Here we summarize GFN1-xTB calculations in tblite of the mean nearest-neighbour distance and density of states near the Fermi level for 8 single layers.

| crystal | mean nearest-neighbour distance (Å) | DOS within 0.2 eV of the Fermi level (states/eV per atom) |
|---|---|---|
| CuPt3Se4 | 2.447 | 0.337 |
| TaMo3S8 | 2.447 | 0.626 |
| TiMoS4 | 2.407 | 0.616 |
| NbW3SeS7 | 2.421 | 0.543 |
| TiSeS | 2.397 | 0.301 |
| Nb2ReMoS8 | 2.419 | 0.579 |
| Nb2MoSeS5 | 2.443 | 1.044 |
| TaWMo2Se8 | 2.534 | 0.443 |

Of all the crystals listed, TaWMo2Se8 has the largest mean nearest-neighbour distance (2.534 Å) and TiSeS the smallest (2.397 Å). Across the table, the density of states near the Fermi level does not follow the mean nearest-neighbour distance in any obvious way. The crystals CuPt3Se4 and Nb2MoSeS5 have nearly the same mean nearest-neighbour distance, 2.447 Å and 2.443 Å, but clearly different values of density of states near the Fermi level, 0.337 states/eV per atom and 1.044 states/eV per atom.